**Values of effective electron mass and minimum direct gap for crystals of two elements**

Below are 7 crystals of two elements with their effective electron mass and minimum direct gap. The values come from calculations with GLLB-SC, run in GPAW 26.7.0. The geometries come from an earlier relaxation with r2SCAN+D3(BJ). The mean atomic mass is not a calculated result. It follows from the formula.

```
crystal  structure  electron mass (mₑ)  mean atomic mass (u)  minimum direct gap (eV)
ZrCl4         P2/c                 2.8                    47                    6.008
Se2C        rutile                 1.1                    57                    3.425
PI3            R-3                 0.8                   103                    3.349
AlSe         P-6m2                 0.7                    53                    3.404
Sb2O3        Fd-3m                 0.6                    58                    5.227
PbO         P4/nmm                 0.4                   112                    3.741
HgI2      P4_2/nmc                 0.2                   151                    2.101
```

- The effective electron mass ranges from 0.2 mₑ for HgI2 to 2.8 mₑ for ZrCl4.
- Most pairs of crystals follow one pattern. The one with the higher mean atomic mass has the smaller effective electron mass.
- Se2C and AlSe go against this. The mean atomic mass of Se2C is higher, 57 u against 53 u. Yet its effective electron mass is larger, 1.1 mₑ against 0.7 mₑ.